For 10 silicon vacancies I ran PET-OMat-S calculations in UPET. The table gives the resulting maximum shift of a host atom, defect formation energy and outward shift of the neighbours.

```
crystal	crystal structure	defect	max. shift of a host atom (Å)	defect formation energy (eV)	mean outward shift of neighbours (Å)
Si4Ge3C	P-43m	Si vacancy, cell of 31 atoms	0.41	1.275	0.4
ZrTi3Si8	Amm2	Si vacancy (next to 2 Si, 4 Ti and 2 Zr), cell of 35 atoms	0.40	1.036	0.0
Si4GeSn2C5	Pm	Si vacancy (site 4 of 4), cell of 23 atoms	0.42	6.196	0.3
Si5Sn3	R3m	Si vacancy (site 3 of 5), cell of 31 atoms	0.87	1.831	0.5
Si4Ge	I-4m2	Si vacancy (site 2 of 5), cell of 49 atoms	0.32	3.576	-0.3
Si4SnC5	P3m1	Si vacancy (site 2 of 4), cell of 29 atoms	0.38	6.921	0.3
Si3Ge3N8	P31c	Si vacancy, cell of 27 atoms	0.28	11.430	0.1
Si5Ge2	Cm	Si vacancy (site 1 of 10), cell of 27 atoms	2.02	3.054	-0.6
Si5Ge3	Amm2	Si vacancy (site 1 of 4), cell of 31 atoms	0.42	3.004	-0.2
Si3Sn2C5	R3m	Si vacancy (site 3 of 3), cell of 29 atoms	0.47	6.519	0.4
```

In this table the maximum shift of a host atom does not follow the outward shift of the neighbours in any clear way. Crystals that contain tin (4 of them) show a mean outward shift of the neighbours of 0.4 Å. The others show -0.1 Å. The Si vacancy in Si5Sn3 has the largest outward shift of the neighbours in the table, 0.5 Å. The Si vacancy in Si5Ge2 has the smallest, -0.6 Å. The energies assume neutral defects. Atoms added or removed come from or go to the pure elements.